This table covers 6 crystals with the half-Heusler structure. Their lattice parameter a, Debye temperature, elastic constant C11 and Fermi velocity were obtained from calculations with r2SCAN in GPAW 26.7.0.

| crystal | a (Å) | elastic Debye temperature (K) | C11 (GPa) | mean Fermi velocity (×10⁵ m/s) |
|---|---|---|---|---|
| LiMgSn | 6.39 | 236.08 | 53.80 | 8.7 |
| LiMgAl | 6.29 | 237.34 | 45.09 | 9.6 |
| AlGaAu | 6.04 | 240.88 | 137.54 | 12.1 |
| MgCuSn | 6.18 | 324.77 | 124.44 | 10.2 |
| AlGaCo | 5.62 | 398.92 | 194.97 | 5.8 |
| AlGaCu | 5.73 | 400.76 | 155.56 | 12.5 |

On the whole, the lattice parameter a falls as the Debye temperature rises, though the trend admits exceptions. Take MgCuSn and AlGaAu. The Debye temperature of MgCuSn is higher, 324.77 K against 240.88 K, but its lattice parameter a, 6.18 Å, is larger than that of AlGaAu, 6.04 Å. The 3 crystals that contain gallium have a mean Debye temperature of 346.85 K. For the others, the mean is 266.06 K. The Debye temperature ranges from 236.08 K for LiMgSn to 400.76 K for AlGaCu.